The table lists the formation energy, volume per atom and maximum zone-centre phonon frequency without LO shift of 11 crystals of space group P2/m. All values were calculated with SevenNet-0 in SevenNet.

```
crystal	formation energy (eV/atom)	volume per atom (Å³)	max. phonon at Γ, no LO shift (cm⁻¹)
Sc4Se3O3	-2.34	19.4	483.55
TaNb3Se8	-0.63	23.5	253.26
Zr2HfN3	-1.74	12.1	494.57
ZrW2MoN4	-0.60	10.6	653.37
TaNb3O8	-2.51	12.2	599.71
MgZnB4C4	-0.08	9.4	1082.70
TaNb3S8	-0.83	20.9	423.36
Nb4Co7Cu	-0.12	12.9	312.09
LuScO3	-3.55	12.0	607.42
Au2PdPt	0.00	16.8	140.95
TiIrRu2O8	-1.45	10.8	711.51
```

The volume per atom and the maximum zone-centre phonon frequency without LO shift tend to move in opposite directions. A larger volume per atom usually comes with a lower maximum zone-centre phonon frequency without LO shift. An exception: Sc4Se3O3 has a larger volume per atom than Nb4Co7Cu (19.4 Å³ against 12.9 Å³). Its maximum zone-centre phonon frequency without LO shift is higher all the same (483.55 cm⁻¹ against 312.09 cm⁻¹). MgZnB4C4 has the highest maximum zone-centre phonon frequency without LO shift in the table, 1082.70 cm⁻¹. Au2PdPt has the lowest maximum zone-centre phonon frequency without LO shift, 140.95 cm⁻¹. The maximum zone-centre phonon frequency without LO shift decreases step by step in TaNb3O8 599.71 cm⁻¹, TaNb3S8 423.36 cm⁻¹, TaNb3Se8 253.26 cm⁻¹. Only one element changes, down the group. A calculated result says nothing about synthesis. Some of these crystals are known only on paper.